### Computed volume per atom and maximum zone-centre phonon frequency without LO shift for crystals that contain mercury

The following table contains calculated values of the volume per atom and maximum zone-centre phonon frequency without LO shift for 11 crystals that contain mercury. The calculations were performed in LAMMPS with Stillinger-Weber. The mean atomic mass listed in the table is obtained from the formula and not from the calculations.

| crystal | volume per atom (Å³) | max. phonon at Γ, no LO shift (cm⁻¹) | mean atomic mass (u) |
|---|---|---|---|
| Hg3Te2S (I-4m2) | 30.6 | 327 | 148.2 |
| Hg4TeSe2S (Cm) | 28.6 | 332 | 140.0 |
| Cd3HgTe4 (P3m1) | 33.9 | 202 | 131.0 |
| Zn3Cd2HgTe6 (P3m1) | 31.0 | 269 | 115.6 |
| Cd5HgTe3Se3 (Cm) | 30.8 | 234 | 115.2 |
| ZnHg3Se2S2 (Cm) | 25.2 | 395 | 111.2 |
| Zn4HgTe5 (Imm2) | 29.4 | 275 | 110.0 |
| Zn7HgTe7Se (Pm) | 28.2 | 296 | 101.9 |
| Zn3Cd2HgSe6 (P3m1) | 25.1 | 323 | 91.3 |
| Zn6Hg2SeS7 (P3m1) | 21.5 | 458 | 68.6 |
| Zn3Cd2HgS6 (P3m1) | 22.2 | 451 | 67.8 |

The maximum zone-centre phonon frequency without LO shift ranges from 202 cm⁻¹ for Cd3HgTe4 to 458 cm⁻¹ for Zn6Hg2SeS7. The volume per atom tends to decrease as the maximum zone-centre phonon frequency without LO shift increases. Crystals whose maximum zone-centre phonon frequency without LO shift is higher mostly show a smaller volume per atom. The tendency is not followed by Hg3Te2S and Zn7HgTe7Se. Here Hg3Te2S has the higher maximum zone-centre phonon frequency without LO shift, 327 cm⁻¹ compared with 296 cm⁻¹, while its volume per atom of 30.6 Å³ is larger than the value of 28.2 Å³ for Zn7HgTe7Se. A second exception is given by Hg4TeSe2S and Zn3Cd2HgSe6. Of the two, the higher maximum zone-centre phonon frequency without LO shift belongs to Hg4TeSe2S (332 cm⁻¹, against 323 cm⁻¹ for Zn3Cd2HgSe6), while its volume per atom of 28.6 Å³ is nonetheless larger than the 25.1 Å³ of Zn3Cd2HgSe6. Going down the group for the one changing element, the maximum zone-centre phonon frequency without LO shift decreases consistently: Zn3Cd2HgS6 451 cm⁻¹, Zn3Cd2HgSe6 323 cm⁻¹, Zn3Cd2HgTe6 269 cm⁻¹. Separating the 7 crystals that contain tellurium from the rest gives mean maximum zone-centre phonon frequencies without LO shift of 276 cm⁻¹ and 407 cm⁻¹, respectively.